## Crystals of space group P-3m1 that contain antimony: elastic constant C12 and density

The table below gives the elastic constant C12 and density of 19 crystals of space group P-3m1 that contain antimony, which I calculated with PET-OMat-S in UPET.

```
crystal      C12 (GPa)  density (g/cm³)
AlSb2P3          48.34            4.950
AlIn2Sb3         34.20            6.285
Mn3In2Co6Sb     105.85            9.007
NiAuSb2          68.50            9.913
CaMg2Sb2         28.96            3.820
TiCrSb2          59.70            6.698
YbAl2Sb2         74.91            6.158
ZnFe2HgSb4       54.38            8.619
NaLi2LaSb2       16.63            4.687
NbMnSb2          57.22            7.752
Bi2SbTe3         48.41            7.985
CuAuSb2          69.82            9.479
Mn3Zn2Co6Sb      98.84            8.835
Bi2SbS3          84.79            7.131
MgSb2C2          52.57            5.131
ScMn2Sb2         24.32            5.858
Mn3Al2Co6Sb     120.34            7.878
BaCd2Sb2         20.57            5.976
LuMn2Sb2         58.51            7.350
```

The density is highest for NiAuSb2 and lowest for CaMg2Sb2. On the whole, the elastic constant C12 rises with the density, though not for every pair.

The tendency does not hold for Bi2SbTe3 and YbAl2Sb2. Although Bi2SbTe3 has the higher density, 7.985 g/cm³ compared with 6.158 g/cm³, its elastic constant C12 of 48.41 GPa is lower than the 74.91 GPa of YbAl2Sb2. Bi2SbTe3 and Mn3Al2Co6Sb have nearly the same density (7.985 g/cm³ and 7.878 g/cm³) but clearly different elastic constant C12 (48.41 GPa and 120.34 GPa). The 3 crystals that contain cobalt have a mean density of 8.573 g/cm³, against 6.737 g/cm³ for the others.